None of the values below were measured. The elastic constant C12, elastic constant C11, elastic constant C13 and Young's modulus of these 12 crystals that contain nickel were calculated with PET-OMat-S in UPET.

| crystal | structure | C12 (GPa) | C11 (GPa) | C13 (GPa) | Young's modulus (GPa) |
|---|---|---|---|---|---|
| TiTaNb2Ni8 | R3m | 141 | 321.6 | 130.1 | 227.7 |
| MnFe6NiPt2 | P4mm | 56 | 305.0 | 149.4 | 166.9 |
| Ni6SiGe2 | P-6 | 140 | 284.7 | 152.0 | 171.1 |
| Ni2Cu2Rh | I4/mmm | 123 | 273.2 | 159.9 | 172.8 |
| HfCoNiSi2 | P4/nmm | 127 | 263.4 | 141.4 | 217.5 |
| Co3Ni3Pt2 | P4mm | 121 | 246.1 | 117.3 | 246.2 |
| Ni4CuAgSn2 | R-3m | 114 | 224.5 | 88.9 | 67.7 |
| InCoNi | P6_3/mmc | 157 | 199.9 | 46.8 | 87.0 |
| In2Ni3Au | P6/mmm | 101 | 165.0 | 67.8 | 97.9 |
| TiNiBi2S6 | R3 | 56 | 103.2 | 36.2 | 62.3 |
| Na2CoNiAs2 | P-4m2 | 13 | 88.0 | 33.4 | 55.9 |
| Cr5NiTe6 | P-3m1 | 40 | 86.7 | 33.7 | 62.3 |

Looking at Young's modulus alone, Co3Ni3Pt2 leads with 246.2 GPa, and Na2CoNiAs2 trails with 55.9 GPa. Where the Young's modulus is higher, the elastic constant C11 is mostly higher too. The tendency has exceptions, among them Co3Ni3Pt2 and MnFe6NiPt2. Although the Young's modulus of Co3Ni3Pt2 is higher, at 246.2 GPa against 166.9 GPa, its elastic constant C11 is lower: 246.1 GPa against 305.0 GPa.